The table below lists the formation energy, mean nearest-neighbour distance and density of 10 crystals that contain gallium, calculated with PBE in CP2K. Note on the mean atomic mass: it follows from the composition and is not an output of the calculations.

| crystal | formation energy (eV/atom) | mean nearest-neighbour distance (Å) | mean atomic mass (u) | density (g/cm³) |
|---|---|---|---|---|
| GaAlSb2 (P3m1) | -0.158 | 2.6979 | 85 | 4.655 |
| AlGa4P5 (I-4m2) | -0.491 | 2.3854 | 46 | 3.650 |
| Ga4In4TeSe6S (Amm2) | -0.501 | 2.6368 | 86 | 5.196 |
| AlGa3InAs5 (Imm2) | -0.350 | 2.5157 | 73 | 4.822 |
| AlGa2Bi2N5 (I-4m2) | 0.125 | 2.0690 | 65 | 7.193 |
| Al2GaInO6 (R3) | -2.261 | 1.9417 | 33 | 5.447 |
| Ga3AsP2 (C222_1) | -0.424 | 2.4119 | 58 | 4.362 |
| AlGaCu2S4 (P-3m1) | -0.589 | 2.2349 | 44 | 3.747 |
| GaCuW2O8 (P2) | -1.862 | 1.8905 | 52 | 7.869 |
| GaInO3 (R3) | -1.572 | 2.0364 | 47 | 6.166 |

Of the crystals listed, AlGa2Bi2N5 has the highest formation energy (0.125 eV/atom) and Al2GaInO6 the lowest (-2.261 eV/atom). As a rule, though not in every case, the mean nearest-neighbour distance is larger where the formation energy is higher. Compare AlGa2Bi2N5 with Ga4In4TeSe6S: the former has the higher formation energy, at 0.125 eV/atom against -0.501 eV/atom, but its mean nearest-neighbour distance of 2.0690 Å is smaller than the 2.6368 Å of Ga4In4TeSe6S. Averaged over the 3 crystals that contain oxygen, the formation energy is -1.898 eV/atom. The remaining crystals average -0.341 eV/atom.